**Table of band gaps for crystals of space group P4_32_12**

My calculations with PBEsol in Quantum ESPRESSO gave the band gaps of the 6 crystals of space group P4_32_12 shown in the table. The column with the mean atomic mass only depends on the formula, so it is not a calculated result.

\begin{tabular}{lrr}
\hline
crystal & band gap (eV) & mean atomic mass (u) \\
\hline
Cu2S & 0.619 & 53.05 \\
SiO2 & 5.585 & 20.03 \\
Ba3Ge2 & 0.379 & 111.45 \\
TeO2 & 2.920 & 53.20 \\
CO2 & 6.545 & 14.67 \\
GeO2 & 3.407 & 34.88 \\
\hline
\end{tabular}

The band gap ranges from 0.379 eV for Ba3Ge2 to 6.545 eV for CO2. The mean atomic mass and the band gap mostly move in opposite directions: when the mean atomic mass is higher, the band gap is usually smaller.

An example that breaks the pattern is TeO2 compared with Cu2S. Its mean atomic mass (53.20 u) is higher than that of Cu2S (53.05 u), and still its band gap (2.920 eV) is larger than the 0.619 eV of Cu2S. The band gap decreases steadily through the series CO2 6.545 eV, SiO2 5.585 eV, GeO2 3.407 eV, in which one element is swapped for the next heavier one in the same group.